# Results for crystals of space group P6_3/m: mean nearest-neighbour distance and density

Using SevenNet at the SevenNet-l3i5 level, I obtained the mean nearest-neighbour distance and density of 9 crystals of space group P6_3/m, as listed below. The mean atomic mass is not a result of my calculations. It follows directly from the formula.

```json
[
  {"crystal": "Si3N4", "mean nearest-neighbour distance (Å)": 1.7443, "mean atomic mass (u)": 20.0, "density (g/cm³)": 3.14},
  {"crystal": "Sb3S4", "mean nearest-neighbour distance (Å)": 2.6566, "mean atomic mass (u)": 70.5, "density (g/cm³)": 4.48},
  {"crystal": "Nb3S4", "mean nearest-neighbour distance (Å)": 2.4938, "mean atomic mass (u)": 58.1, "density (g/cm³)": 4.88},
  {"crystal": "Ge3N4", "mean nearest-neighbour distance (Å)": 1.8523, "mean atomic mass (u)": 39.1, "density (g/cm³)": 5.12},
  {"crystal": "Sn3N4", "mean nearest-neighbour distance (Å)": 2.0570, "mean atomic mass (u)": 58.9, "density (g/cm³)": 5.63},
  {"crystal": "Ba4Ta2O9", "mean nearest-neighbour distance (Å)": 2.1741, "mean atomic mass (u)": 70.3, "density (g/cm³)": 6.37},
  {"crystal": "Nb3Te4", "mean nearest-neighbour distance (Å)": 2.8188, "mean atomic mass (u)": 112.7, "density (g/cm³)": 7.07},
  {"crystal": "TlMo3Te3", "mean nearest-neighbour distance (Å)": 2.8813, "mean atomic mass (u)": 125.0, "density (g/cm³)": 7.62},
  {"crystal": "Ta3S4", "mean nearest-neighbour distance (Å)": 2.4776, "mean atomic mass (u)": 95.9, "density (g/cm³)": 8.28}
]
```

Crystals with a higher density mostly have a higher mean atomic mass as well. Not every pair follows this. For Ge3N4 the density is 5.12 g/cm³ and for Sb3S4 it is 4.48 g/cm³, so Ge3N4 has the higher density, yet the mean atomic mass of Ge3N4, 39.1 u, is lower than that of Sb3S4, 70.5 u.

The volume per atom explains this. For Sb3S4 it is 26.131 Å³, for Ge3N4 only 12.694 Å³, which outweighs the heavier atoms of Sb3S4 and makes Sb3S4 the less dense crystal. When I follow one element down its group, the density increases without exception: Si3N4 3.14 g/cm³, Ge3N4 5.12 g/cm³, Sn3N4 5.63 g/cm³.